## On the transverse speed of sound and bulk modulus of crystals of space group R-3m

The table lists the transverse speed of sound and bulk modulus of 12 crystals of space group R-3m, calculated with PBEsol in VASP.

```
crystal,transverse speed of sound (km/s),bulk modulus (GPa)
LuTlTe2,1.66,37
MnPt,2.07,177
Y2C,2.41,62
Pb2HN,1.63,58
SiC,7.27,199
BaZn,1.78,24
TlBiS2,1.81,48
Na4HgAs2,1.70,22
Ba2AuClO2,1.53,47
ZrHf2B6,5.09,261
BaCdF4,1.63,79
BaMgC2O6,3.00,80
```

A higher bulk modulus tended to go with a higher transverse speed of sound. A counterexample was Pb2HN compared with BaZn. Its bulk modulus of 58 GPa exceeded the 24 GPa of BaZn, but its transverse speed of sound of 1.63 km/s was lower than the 1.78 km/s of BaZn. The bulk modulus ranged from 22 GPa for Na4HgAs2 to 261 GPa for ZrHf2B6.